# Table of change in volume per atom and distance to the site's neighbours for point defects in crystals that contain arsenic

For 11 point defects in crystals that contain arsenic, the table shows the change in volume per atom and distance to the site's neighbours. These were obtained from LDA calculations in GPAW.

| crystal | crystal structure | defect | change in volume (%) | mean distance to neighbours (Å) |
|---|---|---|---|---|
| B2SbAs | R3m | Zn-doped, cell of 28 atoms | 3.01 | 2.3631 |
| AlGaIn2As4 | Pmm2 | Sn-doped, cell of 32 atoms | 2.23 | 2.6493 |
| ScAl2InAs4 | P3m1 | 25% Hg | 1.98 | 2.5903 |
| Ga4As3P | Amm2 | Te-doped, −1.5% biaxial strain in the (001) plane, cell of 32 atoms | 1.52 | 2.6337 |
| InAs | Cmc2_1 | 6.25% Te, +1.2% biaxial strain in the (11-20) plane | 1.52 | 2.8710 |
| Al3Ga4As7 | Cm | Se-doped, cell of 28 atoms | 0.89 | 2.5345 |
| Ga3In3As5P | Pmm2 | 20% S | 0.48 | 2.5255 |
| Al2In2As3P | Fmm2 | 25% Hg | -0.31 | 2.5726 |
| Al5AsP4 | R3m | Se-doped, cell of 40 atoms | -0.34 | 2.4974 |
| BAs | P6_3/mmc | Si-doped, cell of 48 atoms | -1.32 | 1.9269 |
| SrPtAs | P6_3/mmc | 25% Ca | -2.53 | 3.1470 |

The change in volume per atom ranges from -2.53 % for SrPtAs with 25% Ca to 3.01 % for Zn-doped B2SbAs. In this table, the distance to the site's neighbours and the change in volume per atom show no clear relation. For ScAl2InAs4 with 25% Hg and Al2In2As3P with 25% Hg, the distance to the site's neighbours is nearly the same, 2.5903 Å against 2.5726 Å. The change in volume per atom differs clearly, 1.98 % against -0.31 %.